Band gaps for crystals that contain indium

The table below lists the band gaps of 8 crystals that contain indium, calculated at the revTPSS level with VASP. The geometries used here are those obtained from an earlier relaxation with PBEsol. Mean atomic mass is included for reference. It is set by the formula and is not a calculated quantity.

```
crystal,structure,band gap (eV),mean atomic mass (u)
YScInN3,I4mm,0.6,48.45
LuInAg2,Heusler,0.0,126.38
LuGaIn2,P4/mmm,0.0,118.58
InB6Sb5P2,R3m,0.0,60.74
YScIn2N4,P2/m,1.8,52.44
MgIn3,Cmmm,0.0,92.19
InAlN2,P4/mmm,1.3,42.45
YScInN3,Imm2,1.2,48.45
```

Averaged over the 4 crystals that contain nitrogen, the band gap is 1.2 eV. For the others the mean is 0.0 eV. A higher mean atomic mass tends to go with a smaller band gap, although not in every case. YScIn2N4 and YScInN3 (I4mm) are an exception: the mean atomic mass of YScIn2N4 is higher (52.44 u against 48.45 u), but its band gap of 1.8 eV is larger than that of YScInN3 (I4mm) (0.6 eV).